**Calculated values of change in volume per atom and distance to the site's neighbours for lead-doped crystals that contain niobium**

In the following table you will find 7 lead-doped crystals that contain niobium together with their change in volume per atom and distance to the site's neighbours. All of these numbers were calculated with PBEsol in Quantum ESPRESSO.

```
crystal	crystal structure	defect	change in volume (%)	mean distance to neighbours (Å)
NbAu3Te4	P-43m	Pb-doped, cell of 32 atoms	6.00	3.0149
Nb3In	Pm-3n	Pb-doped, cell of 32 atoms	0.35	2.9608
Nb	bcc	Pb-doped, cell of 32 atoms	0.87	2.9143
NaLiNb2O6	R3	Pb-doped, cell of 40 atoms	4.29	2.5388
Li2TaNbO6	R3	Pb-doped, cell of 40 atoms	5.68	2.5014
Ba4Nb2O9	P6_3/m	Pb-doped, cell of 30 atoms	-2.65	2.4706
LiNbO3	R-3	Pb-doped, cell of 40 atoms	5.80	2.4178
```

As far as this table goes, the change in volume per atom does not follow the distance to the site's neighbours in any recognisable way.